This table gives calculated mean nearest-neighbour distance and density for 10 crystals of three elements. The calculations used PBEsol and were run in VASP. As a quantity determined by the formula, the mean atomic mass is not among the calculated results.

| crystal | structure | mean nearest-neighbour distance (Å) | density (g/cm³) | mean atomic mass (u) |
|---|---|---|---|---|
| MnCoPd | P-3m1 | 2.506 | 9.78 | 73 |
| InAg3O2 | Pmma | 2.104 | 7.41 | 78 |
| GaNiO3 | R-3 | 1.924 | 6.27 | 35 |
| Li2La2Ge3 | Cmcm | 2.729 | 5.76 | 73 |
| Ti2SeS | P2_1/c | 2.443 | 5.45 | 52 |
| MgZnO2 | C2/m | 2.109 | 5.29 | 30 |
| Si3Ge2C5 | P3m1 | 1.910 | 4.35 | 29 |
| Fe2N2O7 | C2/m | 1.495 | 4.21 | 23 |
| Rb6IBr5 | C2/m | 3.528 | 4.08 | 87 |
| Na4MgCd | I422 | 3.182 | 2.06 | 38 |

A larger mean nearest-neighbour distance tends to go with a higher mean atomic mass, although the relation is not strict. Compared with InAg3O2, Na4MgCd has a larger mean nearest-neighbour distance (3.182 Å versus 2.104 Å) but a lower mean atomic mass (38 u versus 78 u), contrary to the general pattern.